For 9 crystals of space group Pmmm, the formation energy, bulk modulus and transverse speed of sound were calculated with PBEsol, using the unnamed code, and are collected in the table below.

```json
[
  {"crystal": "Sc3InN4", "formation energy (eV/atom)": -1.47, "bulk modulus (GPa)": 204.02, "transverse speed of sound (km/s)": 4.989},
  {"crystal": "Ta2SiGe", "formation energy (eV/atom)": -0.20, "bulk modulus (GPa)": 184.48, "transverse speed of sound (km/s)": 2.580},
  {"crystal": "BaSrHfTiO6", "formation energy (eV/atom)": -3.31, "bulk modulus (GPa)": 175.69, "transverse speed of sound (km/s)": 3.898},
  {"crystal": "Ni7Cu4PdSn4", "formation energy (eV/atom)": -0.15, "bulk modulus (GPa)": 169.70, "transverse speed of sound (km/s)": 2.384},
  {"crystal": "Ni5Cu4Pd3Sn4", "formation energy (eV/atom)": -0.20, "bulk modulus (GPa)": 167.53, "transverse speed of sound (km/s)": 2.250},
  {"crystal": "TiNbCu2", "formation energy (eV/atom)": 0.00, "bulk modulus (GPa)": 160.42, "transverse speed of sound (km/s)": 2.600},
  {"crystal": "Co2Cu2AgAuSn2", "formation energy (eV/atom)": 0.08, "bulk modulus (GPa)": 154.92, "transverse speed of sound (km/s)": 2.120},
  {"crystal": "Ti2ZnSn", "formation energy (eV/atom)": -0.30, "bulk modulus (GPa)": 118.11, "transverse speed of sound (km/s)": 2.985},
  {"crystal": "Ca3SnSe4", "formation energy (eV/atom)": -1.63, "bulk modulus (GPa)": 52.24, "transverse speed of sound (km/s)": 2.646}
]
```

The highest transverse speed of sound belongs to Sc3InN4, at 4.989 km/s. The lowest transverse speed of sound belongs to Co2Cu2AgAuSn2, at 2.120 km/s. As a tendency, a higher formation energy goes with a lower transverse speed of sound. A few crystals may depart from it. An exception can be seen in TiNbCu2 and Ni5Cu4Pd3Sn4. With a formation energy of 0.00 eV/atom against -0.20 eV/atom, TiNbCu2 has the higher formation energy, and still its transverse speed of sound is higher: 2.600 km/s against 2.250 km/s for Ni5Cu4Pd3Sn4.